# Computed band gap, density and mean nearest-neighbour distance for crystals that contain tellurium

This table collects PBE results for the band gap, density and mean nearest-neighbour distance of 9 crystals that contain tellurium. I performed the calculations with GPAW. Measured band gaps are usually larger than those obtained with PBE.

| crystal | structure | band gap (eV) | density (g/cm³) | mean nearest-neighbour distance (Å) |
|---|---|---|---|---|
| InMo3Te3 | P6_3/m | 0.000 | 7.106 | 2.86 |
| CuAuTe2 | R-3m | 0.000 | 9.475 | 2.79 |
| Ag2Au2TeSe | Amm2 | 0.000 | 8.585 | 2.61 |
| WSnTe8 | P422 | 0.000 | 6.280 | 2.89 |
| Zn6TeS5 | P3m1 | 0.189 | 4.359 | 2.38 |
| Ge4SnTe5 | Cm | 0.425 | 5.988 | 2.87 |
| TeSe2 | C2 | 0.529 | 5.358 | 2.52 |
| NaLiCu2Te2 | P-3m1 | 0.821 | 5.307 | 2.77 |
| SrTe2 | Pa-3 | 1.668 | 4.561 | 2.98 |

In general, the band gap is smaller where the density is higher, although the trend is not strict. An exception: TeSe2 has a higher density than Zn6TeS5 (5.358 g/cm³ against 4.359 g/cm³), yet its band gap of 0.529 eV is larger than the 0.189 eV of Zn6TeS5.